## Effective hole mass and band gap of crystals that contain selenium

For 8 crystals that contain selenium, the table gives the effective hole mass and band gap as calculated in GPAW at the WC level. The crystal structures were relaxed with PBE before these calculations.

\begin{tabular}{lrrr}
\hline
crystal & structure & hole mass (mₑ) & band gap (eV) \\
\hline
ZnSe & wurtzite & 0.23 & 1.038 \\
TaNbTl6Se4S4 & Cmm2 & 0.62 & 1.864 \\
Pb4Te3Se & P3m1 & 0.35 & 0.927 \\
TiSnSe4 & I-4 & 0.69 & 0.455 \\
ZnPbSeS & P3m1 & 0.79 & 0.735 \\
MgCd5Se3S3 & P3m1 & 0.26 & 0.662 \\
Zn4Te3Se & P3m1 & 0.18 & 0.482 \\
PbSe & P6\_3/mmc & 0.24 & 1.067 \\
\hline
\end{tabular}

Knowing the effective hole mass of a crystal in this table tells little about its band gap. The effective hole mass ranges from 0.18 mₑ for Zn4Te3Se to 0.79 mₑ for ZnPbSeS.